Results for elemental crystals (mean nearest-neighbour distance, maximum atomic spin moment and density)

The table lists 8 elemental crystals with their mean nearest-neighbour distance, maximum atomic spin moment and density. Every value comes from my PBE calculations in GPAW.

| crystal | mean nearest-neighbour distance (Å) | max. spin moment of an atom (μB) | density (g/cm³) |
|---|---|---|---|
| Co (hcp) | 2.48 | 1.686 | 9.0 |
| Co (P6_3/mmc) | 2.49 | 1.708 | 9.0 |
| Ni (P6_3/mmc) | 2.49 | 0.702 | 8.9 |
| Co (I4/mmm) | 2.44 | 1.803 | 8.8 |
| Co (bcc) | 2.44 | 1.798 | 8.8 |
| Fe (bcc) | 2.46 | 2.206 | 8.1 |
| Mn (I4/mmm) | 2.51 | 1.844 | 7.9 |
| Fe (Fd-3m) | 2.48 | 2.917 | 7.6 |

I get the largest maximum atomic spin moment for Fe (Fd-3m) (2.917 μB) and the smallest maximum atomic spin moment for Ni (0.702 μB). There is a loose tendency for crystals with a larger maximum atomic spin moment to have a lower density. An exception I noticed is Co (P6_3/mmc): its maximum atomic spin moment of 1.708 μB is above the 0.702 μB of Ni, but its density, 9.0 g/cm³, is higher than the 8.9 g/cm³ I get for Ni.